Below are 8 crystals of space group I2_12_12_1 that contain phosphorus with their volume per atom and lattice parameter b. Each value was computed in SIESTA 5.4.2 at the LDA level.

| crystal | volume per atom (Å³) | b (Å) |
|---|---|---|
| InAgPBr | 26.7 | 6.228 |
| In4As3P | 27.1 | 6.011 |
| CdSnAsP | 26.1 | 5.985 |
| ZnPbAsP | 24.7 | 5.812 |
| CdSiAsP | 21.7 | 5.740 |
| ZnSnAsP | 23.4 | 5.730 |
| ZnGeAsP | 20.9 | 5.544 |
| ZnSiAsP | 19.8 | 5.471 |

The volume per atom spans from 19.8 Å³ for ZnSiAsP to 27.1 Å³ for In4As3P. A larger volume per atom usually goes with a larger lattice parameter b in this table. The trend fails for In4As3P against InAgPBr. Volume per atom: 27.1 Å³ and 26.7 Å³. Lattice parameter b: 6.011 Å and 6.228 Å. The lattice parameter b of In4As3P is smaller despite the larger volume per atom.